**Calculated densities of states near the Fermi level for crystals that contain hafnium**

For 10 crystals that contain hafnium, we calculated the densities of states near the Fermi level with AM05, using VASP. The results are collected in the following table. For the geometry, we used structures that had already been relaxed with PBEsol. No calculation is involved in the mean atomic mass. It is fixed by the formula.

| crystal | structure | DOS within 0.2 eV of the Fermi level (states/eV per atom) | mean atomic mass (u) |
|---|---|---|---|
| HfTi3N4 | Cmmm | 0.42 | 47.26 |
| BaHfTi2O6 | P4/mmm | 0.46 | 50.75 |
| HfTiSi4 | Amm2 | 0.23 | 56.45 |
| HfTiMo2N4 | P2/m | 0.33 | 59.29 |
| ZrHfMo2N4 | P2/m | 0.30 | 64.71 |
| HfMoN2 | Pnnm | 0.42 | 75.61 |
| HfNbPb2O6 | I4mm | 0.40 | 78.18 |
| ZrHfSiGe | Pmn2_1 | 0.22 | 92.61 |
| HfSi | Pnma | 0.23 | 103.29 |
| HfMoAs2 | Imm2 | 0.20 | 106.07 |

- Of all crystals here, HfMoAs2 comes out with the lowest density of states near the Fermi level, 0.20 states/eV per atom. At the other end is BaHfTi2O6, with 0.46 states/eV per atom.
- The mean atomic mass and the density of states near the Fermi level tend to move in opposite directions: where the mean atomic mass is higher, the density of states near the Fermi level is usually lower.
- This does not hold for HfNbPb2O6 and HfTiSi4. The mean atomic mass of HfNbPb2O6 is higher (78.18 u against 56.45 u), but its density of states near the Fermi level of 0.40 states/eV per atom is higher than the 0.23 states/eV per atom of HfTiSi4.